Crystals that contain oxygen: density, minimum direct gap and mean nearest-neighbour distance

The table lists the density, minimum direct gap and mean nearest-neighbour distance of 14 crystals that contain oxygen, calculated with optB88-vdW in CP2K. The column for mean atomic mass is derived from the formula rather than from the calculations.

```
crystal                    mean atomic mass (u)  density (g/cm³)  minimum direct gap (eV)  mean nearest-neighbour distance (Å)
ZrHfSi2O8 (I-4m2)                            38             5.75                    4.984                               1.7160
SrHfO3 (cubic perovskite)                    63             7.51                    4.277                               2.2259
GeO2 (C2/c)                                  35             3.87                    3.442                               1.7549
MoO3 (Ama2)                                  36             3.89                    2.981                               1.7614
Rb2O (antifluorite)                          62             3.98                    2.208                               2.9362
HfTi3O8 (C222)                               38             5.12                    2.206                               1.9514
CaSnO3 (cubic perovskite)                    41             5.09                    2.071                               2.2037
PbTiO3 (P6_3/mmc)                            61             7.72                    2.023                               2.1027
SnPO3 (C2/m)                                 40             3.95                    1.943                               1.7098
GaInO3 (R3c)                                 47             6.70                    1.445                               1.9996
V2O5 (C2/c)                                  26             4.16                    1.438                               1.7133
In2O3 (R3m)                                  56             6.56                    0.679                               2.1560
GaInCdO4 (R3m)                               52             6.42                    0.526                               2.0696
ZnHgSn2O4 (P4mm)                             71             6.53                    0.455                               2.1900
```

The highest density in the table belongs to PbTiO3 (7.72 g/cm³), the lowest to GeO2 (3.87 g/cm³). The density generally follows the mean atomic mass. A higher mean atomic mass usually comes with a higher density, though not in every case. The trend does not hold everywhere. Compared with ZrHfSi2O8, Rb2O has a higher mean atomic mass (62 u against 38 u), but its density is lower (3.98 g/cm³ against 5.75 g/cm³). Density equals the mean atomic mass divided by the volume per atom. For Rb2O the volume per atom is 26.0 Å³, against 10.9 Å³ for ZrHfSi2O8, and this explains why Rb2O is the less dense crystal despite its heavier atoms. Grouping the table shows a mean density of 6.56 g/cm³ among the 3 crystals that contain indium and of 5.23 g/cm³ among the remainder. With 63 u and 62 u, SrHfO3 and Rb2O are nearly matched in mean atomic mass. In density, however, they differ clearly: 7.51 g/cm³ for SrHfO3 and 3.98 g/cm³ for Rb2O.